Crystals that contain sulfur compared by density and volume per atom

We calculated the density and volume per atom for 14 crystals that contain sulfur, using PET-MAD-S 1.6 in UPET 0.3.1, and collected the results in the table that follows. The mean atomic mass column is different from the others, since it comes straight from the formula rather than from any calculation.

```
crystal	structure	mean atomic mass (u)	density (g/cm³)	volume per atom (Å³)
MgZn3P2S	P4/mmm	44.9	3.97	18.8
MgCdTeS	Cm	74.1	4.30	28.6
Cu4AgAs3S4	Pm	59.6	5.09	19.4
MgZnSeS	Pm	50.2	3.66	22.8
Lu4S5O	C2	87.6	6.74	21.6
Ag2GePbS4	I-4	78.0	5.12	25.3
CuSbS2	P3m1	62.4	5.05	20.5
ZnCd2S3	P3m1	64.4	4.58	23.3
ZnPb2S3	P-3m1	96.0	6.98	22.8
W2S5O	I4/mmm	68.0	4.89	23.1
Y4CdAs4S	R3m	80.0	4.15	32.0
TaSnS2	P6_3/mmc	90.9	7.15	21.1
Ni3S4	C2/m	43.5	5.02	14.4
SnPbTeS	Cm	121.4	6.70	30.1
```

The density and the mean atomic mass go the same way on the whole, in that the higher the one, the higher the other, as a rule rather than without fail. An exception is Cu4AgAs3S4: its density is higher than that of Y4CdAs4S (5.09 g/cm³ against 4.15 g/cm³), yet its mean atomic mass is lower (59.6 u against 80.0 u). What makes Y4CdAs4S less dense than Cu4AgAs3S4, despite its heavier atoms, is how much space each atom takes, which is 32.0 Å³ as opposed to 19.4 Å³. The density of Lu4S5O is 6.74 g/cm³ and that of SnPbTeS is 6.70 g/cm³, about the same. Their mean atomic masses, though, come out quite different: 87.6 u and 121.4 u. Of all the crystals here, the density is highest for TaSnS2 (7.15 g/cm³) and lowest for MgZnSeS (3.66 g/cm³).

Some of these crystals exist only on paper, and calculations of this kind don't show whether all of them can be made.